## Crystals of space group Pm-3m and their calculated lattice parameter a and electron–phonon coupling constant

We calculated the lattice parameter a and electron–phonon coupling constant of 6 crystals of space group Pm-3m with PBEsol as implemented in the unnamed plane-wave code, and the table that follows reports the values obtained.

| crystal | a (Å) | electron–phonon coupling λ |
|---|---|---|
| Sc3AlO | 4.3370 | 0.334 |
| Hf4O | 4.4503 | 0.390 |
| Ti4O | 4.1081 | 0.401 |
| Zr4O | 4.4962 | 0.403 |
| MgHf3N4 | 4.4665 | 0.442 |
| La3YO | 5.0937 | 0.621 |

Crystals with a larger lattice parameter a tend to have a larger electron–phonon coupling constant as well, although the trend is not strict. An exception to the trend appears when Sc3AlO is compared with Ti4O. The lattice parameter a of Sc3AlO, 4.3370 Å, is larger than that of Ti4O, 4.1081 Å, and still its electron–phonon coupling constant is smaller, 0.334 against 0.401.